Films with (010) faces: surface energy and mean nearest-neighbour distance

Listed here are 14 films with (010) faces together with their surface energy and mean nearest-neighbour distance. The calculations used MACE-MPA-0 as implemented in MACE 0.3.16.

<table>
<tr><th>crystal</th><th>crystal structure</th><th>film</th><th>surface energy (J/m²)</th><th>mean nearest-neighbour distance (Å)</th></tr>
<tr><td>TlAgTe(010)</td><td>Pnma</td><td>9.7 Å</td><td>0.18</td><td>2.92</td></tr>
<tr><td>CoTe2(010)</td><td>Pnnm</td><td>9.4 Å</td><td>0.34</td><td>2.51</td></tr>
<tr><td>Au2S3(010)</td><td>Fdd2</td><td>3.6 Å</td><td>0.34</td><td>2.33</td></tr>
<tr><td>BiSeCl(010)</td><td>Pnma</td><td>6.2 Å</td><td>0.40</td><td>2.78</td></tr>
<tr><td>Ba3Al2Si2(010)</td><td>Immm</td><td>12.5 Å</td><td>0.63</td><td>2.92</td></tr>
<tr><td>TiGeO4(010)</td><td>Cmmm</td><td>16.3 Å</td><td>0.82</td><td>1.89</td></tr>
<tr><td>AlInO3(010)</td><td>Cc</td><td>6.1 Å</td><td>1.17</td><td>1.80</td></tr>
<tr><td>NbWSi4(010)</td><td>P2_1/m</td><td>6.9 Å</td><td>1.84</td><td>2.57</td></tr>
<tr><td>Ni2SiGe(010)</td><td>Pmc2_1</td><td>17.0 Å</td><td>1.86</td><td>2.31</td></tr>
<tr><td>TiVSi4(010)</td><td>Amm2</td><td>5.2 Å</td><td>1.91</td><td>2.46</td></tr>
<tr><td>TiTaAl6(010)</td><td>C2/m</td><td>9.5 Å</td><td>1.92</td><td>2.67</td></tr>
<tr><td>NiRuSi2(010)</td><td>Pmn2_1</td><td>5.5 Å</td><td>2.36</td><td>2.33</td></tr>
<tr><td>ReW3(010)</td><td>Immm</td><td>4.4 Å</td><td>2.89</td><td>2.62</td></tr>
<tr><td>NbW2(010)</td><td>Fmmm</td><td>9.1 Å</td><td>2.96</td><td>2.74</td></tr>
</table>

The highest surface energy in the table belongs to NbW2(010), at 2.96 J/m², and the lowest to TlAgTe(010), at 0.18 J/m². Across these crystals, knowing the surface energy says little about the mean nearest-neighbour distance. Averaged over the 3 crystals that contain tungsten, the surface energy is 2.56 J/m². The remaining crystals average 1.08 J/m².